### Results for crystals of space group P-62m: transverse speed of sound, shear modulus and volume per atom

For this table we calculated the transverse speed of sound, shear modulus and volume per atom of 10 crystals of space group P-62m, using PET-OMat-S as implemented in UPET 0.3.1.

<table>
<tr><th>crystal</th><th>transverse speed of sound (km/s)</th><th>shear modulus (GPa)</th><th>volume per atom (Å³)</th></tr>
<tr><td>ThCoSn</td><td>2.128</td><td>48.32</td><td>21.2</td></tr>
<tr><td>Lu3Sc5S</td><td>2.193</td><td>28.80</td><td>24.1</td></tr>
<tr><td>HfZnGa</td><td>2.277</td><td>52.36</td><td>17.2</td></tr>
<tr><td>Fe6SiGe2</td><td>2.575</td><td>50.46</td><td>12.3</td></tr>
<tr><td>VWSi</td><td>3.039</td><td>94.38</td><td>14.2</td></tr>
<tr><td>RuWSi</td><td>3.057</td><td>114.06</td><td>14.2</td></tr>
<tr><td>Co9Rh2Ir</td><td>3.137</td><td>106.15</td><td>11.9</td></tr>
<tr><td>Sc3Al3Ga2Ir</td><td>3.449</td><td>67.39</td><td>17.8</td></tr>
<tr><td>Ta3NbW2C6</td><td>3.568</td><td>168.49</td><td>11.2</td></tr>
<tr><td>Hf2NbMo3N6</td><td>4.216</td><td>186.66</td><td>10.8</td></tr>
</table>

The shear modulus spans from 28.80 GPa for Lu3Sc5S up to 186.66 GPa for Hf2NbMo3N6. There is a general trend in the table for the transverse speed of sound to be higher where the shear modulus is higher. An example that goes the other way: the shear modulus of RuWSi (114.06 GPa) is higher than that of Sc3Al3Ga2Ir (67.39 GPa), and still RuWSi has a lower transverse speed of sound, 3.057 km/s compared with 3.449 km/s. If you split the table, the 3 crystals that contain tungsten come to a mean shear modulus of 125.64 GPa, compared with 77.16 GPa for the rest.